### Calculated minimum direct gaps of crystals that contain sulfur

For 14 crystals that contain sulfur, the minimum direct gaps were obtained from PBE0@PBE calculations carried out with GPAW 26.7.0, and the results are collected in the following table. The underlying structures are those obtained from an earlier relaxation with PBE+D3(BJ). The mean atomic mass is obtained from the formula, not from the computational results. The calculations say nothing about whether all of these crystals can be prepared, and some of them have so far existed only on paper.

```
crystal           mean atomic mass (u)  minimum direct gap (eV)
PtSnS4 (P2/m)                     73.7                    2.284
InS (P-6m2)                       73.4                    2.173
Mo4Se3S5 (Pm)                     65.1                    2.285
In4SeS3 (P3m1)                    79.3                    2.044
Al4TeSeS2 (P3m1)                  47.3                    2.546
Li2NbPS6 (R3)                     33.0                    2.318
HfSeS (Cm)                        96.5                    2.224
ZrHfS4 (P2/m)                     66.3                    2.507
Ga3InS4 (P3m1)                    56.5                    2.822
BiSCl (Pnma)                      92.2                    3.192
Sn5Se3S7 (P3m1)                   70.3                    2.197
W2SeS3 (Pm)                       90.5                    2.507
BiSI (Pnma)                      122.6                    3.121
Bi2Sb2Te3S3 (Cm)                 114.0                    1.334
```

The minimum direct gap ranges from 1.334 eV for Bi2Sb2Te3S3 to 3.192 eV for BiSCl. The minimum direct gap and the mean atomic mass show no evident connection across these crystals. With minimum direct gaps of 2.284 eV and 2.318 eV, PtSnS4 and Li2NbPS6 are almost alike in this respect, whereas their mean atomic masses, 73.7 u and 33.0 u, are clearly apart.